The elastic constant C12, volume per atom and Young's modulus of crystals of two elements

For 9 crystals of two elements, we calculated the elastic constant C12, volume per atom and Young's modulus with vdW-DF, using SIESTA. The results are collected in the table below.

| crystal | structure | C12 (GPa) | volume per atom (Å³) | Young's modulus (GPa) |
|---|---|---|---|---|
| Si3N4 | P6_3/m | 170 | 10.86 | 308.41 |
| Co3Mo | Cu3Au type | 179 | 11.93 | 328.80 |
| TaCo3 | Cu3Au type | 180 | 12.43 | 309.75 |
| ZnO | zinc blende | 122 | 12.87 | 131.83 |
| ZnCu | CsCl type | 78 | 13.77 | 83.51 |
| OsS2 | Pa-3 | 51 | 16.01 | 298.59 |
| LiAg | CsCl type | 41 | 16.66 | 50.87 |
| LiMg | CsCl type | 20 | 20.60 | 44.03 |
| Mg2Si | antifluorite | 22 | 22.17 | 105.97 |

The volume per atom ranges from 10.86 Å³ for Si3N4 to 22.17 Å³ for Mg2Si. As a rule, though not a strict one, the volume per atom decreases as the elastic constant C12 increases. TaCo3 and Si3N4 run against this pattern. TaCo3 has the higher elastic constant C12 (180 GPa vs. 170 GPa), and still its volume per atom, 12.43 Å³, is larger than the 10.86 Å³ found for Si3N4.